Calculated bulk modulus, minimum optical phonon frequency and longitudinal speed of sound of crystals that contain barium

Calculations with rigid-ion Morse in LAMMPS 22 Jul 2025 gave the bulk modulus, minimum optical phonon frequency and longitudinal speed of sound of 12 crystals that contain barium. These values are collected in the table.

```json
[
  {"crystal": "BaSiO3 (cubic perovskite)", "bulk modulus (GPa)": 199.04, "min. optical phonon at Γ (cm⁻¹)": -219.4, "longitudinal speed of sound (km/s)": 6.947},
  {"crystal": "BaCaZr2O6 (Fm-3m)", "bulk modulus (GPa)": 182.68, "min. optical phonon at Γ (cm⁻¹)": -150.9, "longitudinal speed of sound (km/s)": 7.793},
  {"crystal": "BaCaZr2O6 (P4/mmm)", "bulk modulus (GPa)": 182.39, "min. optical phonon at Γ (cm⁻¹)": -84.5, "longitudinal speed of sound (km/s)": 7.708},
  {"crystal": "BaSrZr2O6 (Fm-3m)", "bulk modulus (GPa)": 180.93, "min. optical phonon at Γ (cm⁻¹)": -68.0, "longitudinal speed of sound (km/s)": 7.448},
  {"crystal": "Ba6GeO8 (Fm-3m)", "bulk modulus (GPa)": 61.99, "min. optical phonon at Γ (cm⁻¹)": 56.5, "longitudinal speed of sound (km/s)": 4.422},
  {"crystal": "Ba2SrZr3O9 (Cmmm)", "bulk modulus (GPa)": 180.67, "min. optical phonon at Γ (cm⁻¹)": 72.2, "longitudinal speed of sound (km/s)": 7.337},
  {"crystal": "BaZrTi2O7 (Imma)", "bulk modulus (GPa)": 162.05, "min. optical phonon at Γ (cm⁻¹)": 72.7, "longitudinal speed of sound (km/s)": 7.355},
  {"crystal": "Ba3SrSn2O8 (Amm2)", "bulk modulus (GPa)": 101.76, "min. optical phonon at Γ (cm⁻¹)": 80.7, "longitudinal speed of sound (km/s)": 5.130},
  {"crystal": "Ba4ZrSnO8 (C2/m)", "bulk modulus (GPa)": 105.63, "min. optical phonon at Γ (cm⁻¹)": 82.4, "longitudinal speed of sound (km/s)": 5.263},
  {"crystal": "BaGeO3 (R-3m)", "bulk modulus (GPa)": 131.56, "min. optical phonon at Γ (cm⁻¹)": 86.3, "longitudinal speed of sound (km/s)": 5.867},
  {"crystal": "Ba3ZrSn2O9 (Cmmm)", "bulk modulus (GPa)": 162.02, "min. optical phonon at Γ (cm⁻¹)": 95.3, "longitudinal speed of sound (km/s)": 6.505},
  {"crystal": "BaSrTiSnO6 (Pmmm)", "bulk modulus (GPa)": 159.73, "min. optical phonon at Γ (cm⁻¹)": 102.3, "longitudinal speed of sound (km/s)": 6.738}
]
```

For BaSiO3, the bulk modulus is 199.04 GPa. No other crystal here reaches that. At the other end stands Ba6GeO8, with 61.99 GPa. In most pairs of crystals, the one with the higher longitudinal speed of sound also has the higher bulk modulus. BaSrZr2O6 is an exception. Its longitudinal speed of sound is higher than that of BaSiO3, 7.448 km/s against 6.947 km/s. Yet its bulk modulus is lower, 180.93 GPa against 199.04 GPa. A negative entry in the phonon table marks an imaginary frequency. Such a mode means the structure is unstable in this form.